# Table of lattice parameter a, band gap and effective electron mass for crystals of space group Pnma

Calculations with PBE+D3 in SIESTA supplied the lattice parameter a, band gap and effective electron mass of the 6 crystals of space group Pnma shown in the table.

| crystal | a (Å) | band gap (eV) | electron mass (mₑ) |
|---|---|---|---|
| CdSnO3 | 5.686 | 0.56 | 0.131 |
| ZnSnO3 | 5.408 | 0.89 | 0.148 |
| SrSnO3 | 5.848 | 1.62 | 0.434 |
| MgSnO3 | 5.499 | 1.68 | 0.260 |
| BiSBr | 8.348 | 1.75 | 0.376 |
| NaMgF3 | 5.564 | 6.65 | 0.532 |

Among the crystals listed, NaMgF3 has the largest effective electron mass, at 0.532 mₑ, and CdSnO3 the smallest effective electron mass, at 0.131 mₑ. In most pairs of crystals, the one whose effective electron mass is larger also has the larger band gap. SrSnO3 has a larger effective electron mass than MgSnO3 (0.434 mₑ against 0.260 mₑ), yet its band gap is smaller, at 1.62 eV against 1.68 eV.